Listed here are maximum atomic spin moments for 16 crystals that contain oxygen. The values were obtained from calculations with PBEsol in Quantum ESPRESSO. Structural relaxation had been carried out separately, with PBE, prior to these calculations. The mean atomic mass is derived from the chemical formula rather than from the calculations.

```
crystal	mean atomic mass (u)	max. spin moment of an atom (μB)
ZrRuPb2O6 (I4/m)	70.3	1.05
SrRu2PbO6 (I-42m)	59.3	0.92
Sr2RuPbO6 (I4/m)	58.0	1.32
Sr2HfRuO6 (P4/mcc)	55.1	1.08
Ba2CoNiO5 (P4/mmm)	52.5	2.44
CdCuSn2O6 (R3)	50.9	0.62
BaSrMnSnO6 (P3m1)	49.5	2.47
BaSrVSnO6 (P3m1)	49.1	0.77
ZrTi2PbO6 (R32)	49.0	0.50
CdCu2O3 (I-4m2)	47.9	0.56
LaCrO3 (cubic perovskite)	47.8	2.25
Li2NbOsO6 (R3)	39.3	0.84
TiCr3O6 (R3)	30.0	2.34
Li3Ni3RuO8 (R-3m)	28.4	0.80
VO2 (P4_2/mnm)	27.6	0.83
LiVO2 (I4_1/amd)	22.5	1.22
```

Of the listed crystals, BaSrMnSnO6 has the largest maximum atomic spin moment, at 2.47 μB, and ZrTi2PbO6 the smallest, at 0.50 μB. The mean atomic mass and the maximum atomic spin moment do not appear to be related in any clear way here. For CdCu2O3 and LaCrO3, the values of mean atomic mass lie close together (47.9 u, 47.8 u), whereas those of maximum atomic spin moment do not (0.56 μB, 2.25 μB).